Densities of states near the Fermi level of crystals that contain tantalum

The table gives calculated densities of states near the Fermi level for 12 crystals that contain tantalum. The calculations were done in SIESTA 5.4.2 at the PBEsol level. The geometries were relaxed first, using PBE, and then kept fixed for these calculations. The mean atomic mass column is simply worked out from each formula.

| crystal | structure | DOS within 0.2 eV of the Fermi level (states/eV per atom) | mean atomic mass (u) |
|---|---|---|---|
| TaCo2 | cubic Laves | 1.434 | 100 |
| TaNbSe5 | Pm | 0.605 | 96 |
| TiTaNi2Si4 | P2/m | 0.528 | 57 |
| Li2ScTaTe4 | P2/m | 0.497 | 94 |
| TaSbS5 | I4mm | 0.447 | 66 |
| TaNbMo2P4 | Pmm2 | 0.421 | 74 |
| Li2ScTaSe4 | P2/m | 0.417 | 69 |
| Li2ScTaS4 | P2/m | 0.358 | 46 |
| BaTaS3 | P6_3/mmc | 0.260 | 83 |
| ScTaC2 | R-3m | 0.149 | 62 |
| TaWCN | Pmm2 | 0.124 | 98 |
| TaN | P-62m | 0.100 | 97 |

In this table we could not see any clear relation between the mean atomic mass and the density of states near the Fermi level.